Table of band gaps for crystals of space group Amm2

For 10 crystals of space group Amm2, we calculated the band gaps with WC in SIESTA 5.4.2, and the results are gathered in the table below. All structures had first been relaxed with r2SCAN, and the calculations were then done on those structures. We should keep in mind that the mean atomic mass comes from the formula alone, not from the calculations.

| crystal | band gap (eV) | mean atomic mass (u) |
|---|---|---|
| TaPb2BiO6 | 1.7 | 90.0 |
| TaSn2BiO6 | 2.3 | 72.3 |
| La2AlSi | 0.0 | 83.2 |
| GaCu4Ag2Sn | 0.0 | 82.3 |
| AgRu5WMo | 0.0 | 111.6 |
| W2MoN3 | 0.0 | 84.3 |
| KHf2BiO6 | 3.4 | 70.1 |
| Zr2HfGeO8 | 2.5 | 46.8 |
| Ba2TaBiO6 | 1.0 | 76.1 |
| Zr2HfSiO8 | 3.5 | 43.1 |

Averaged over the 3 crystals that contain hafnium, the band gap is 3.1 eV, compared with 0.7 eV for the remaining crystals. Crystals with a larger band gap mostly have a lower mean atomic mass, although this is a tendency rather than a strict rule. Not every pair follows this. Although TaPb2BiO6 has a larger band gap than GaCu4Ag2Sn (1.7 eV against 0.0 eV), its mean atomic mass is higher (90.0 u against 82.3 u).